The table below lists the density of states near the Fermi level and work function of 16 films that contain silicon, all calculated with r2SCAN+rVV10 in VASP. The structures themselves come from an earlier relaxation with r2SCAN.

| crystal | crystal structure | film | DOS within 0.2 eV of the Fermi level (states/eV per atom) | work function (eV) |
|---|---|---|---|---|
| CoSi2(111) | fluorite | 9.2 Å | 0.68 | 5.37 |
| FeSi(110) | CsCl type | 13.5 Å | 0.28 | 5.04 |
| PtSi(001) | Pnma | 11.8 Å | 0.26 | 4.90 |
| FeSi2(110) | fluorite | 9.4 Å | 0.65 | 4.88 |
| NiSi(001) | P2_13 | 4.5 Å | 0.40 | 4.85 |
| TiSi2(001) | Cmcm | 7.1 Å | 0.42 | 4.58 |
| TaSiAs(100) | P4/nmm | 7.0 Å | 0.58 | 4.55 |
| WMoSi3Ge(010) | Amm2 | 4.6 Å | 0.55 | 4.50 |
| ScAuSi(11-20) | P-6m2 | 8.4 Å | 0.50 | 4.36 |
| MoSiGe(010) | Fdd2 | 6.6 Å | 0.53 | 4.32 |
| TiTa2Si3Ge3(001) | C2 | 20.0 Å | 0.46 | 4.29 |
| ThOsSi3(100) | I4mm | 12.6 Å | 0.41 | 4.24 |
| Ti2SiGe(010) | C2/m | 9.1 Å | 0.82 | 4.22 |
| NbSi2(0001) | P6_222 | 6.6 Å | 0.82 | 4.15 |
| Sc2AlSi2(100) | P4/mbm | 16.4 Å | 0.43 | 3.62 |
| HfSi(100) | Pnma | 6.8 Å | 0.42 | 2.86 |

There is no obvious trend linking density of states near the Fermi level to work function among these crystals.